## Table of maximum zone-centre phonon frequency without LO shift, bulk modulus and volume per atom for crystals that contain vanadium

The table lists the maximum zone-centre phonon frequency without LO shift, bulk modulus and volume per atom of 19 crystals that contain vanadium, calculated with PET-OMat-S in UPET.

```
crystal,structure,"max. phonon at Γ, no LO shift (cm⁻¹)",bulk modulus (GPa),volume per atom (Å³)
V2Cu2O7,C2/m,881.0,32.35,14.970
TaVO4,P2_1/c,840.3,205.31,11.580
ScVB2,P2_1/m,790.5,165.94,10.960
Ti2NbVO8,Immm,773.3,198.87,11.169
TaVCN,P3m1,704.1,313.98,10.120
Ti2VC3,Immm,670.9,264.53,9.758
Ta3VCrC5,R3m,654.7,275.35,10.315
Hf2NbVN4,Cm,646.2,233.42,11.036
V3CrO6,R3,641.5,193.20,10.641
V3CrO8,C2/m,631.4,206.96,10.288
VCr2WN2,P4mm,621.3,295.91,10.261
Ba2VBiO6,P4/mmm,593.6,112.55,15.366
NbVN,P3m1,555.3,225.00,12.333
HfVN2,P-3m1,536.0,233.30,10.656
HfVN2,R3m,526.4,175.85,12.885
NbV3Si3Ge,Pm,408.5,158.22,14.355
VCoSi4,R-3m,399.9,141.75,13.965
Ta3V8W,R3m,381.9,199.01,14.925
VCu2,Immm,262.8,160.46,12.239
```

A higher bulk modulus is, as a rule, accompanied by a smaller volume per atom. The tendency does not hold for NbVN and ScVB2. Although the bulk modulus of NbVN, 225.00 GPa, is higher than that of ScVB2, 165.94 GPa, its volume per atom of 12.333 Å³ is larger than the 10.960 Å³ of ScVB2.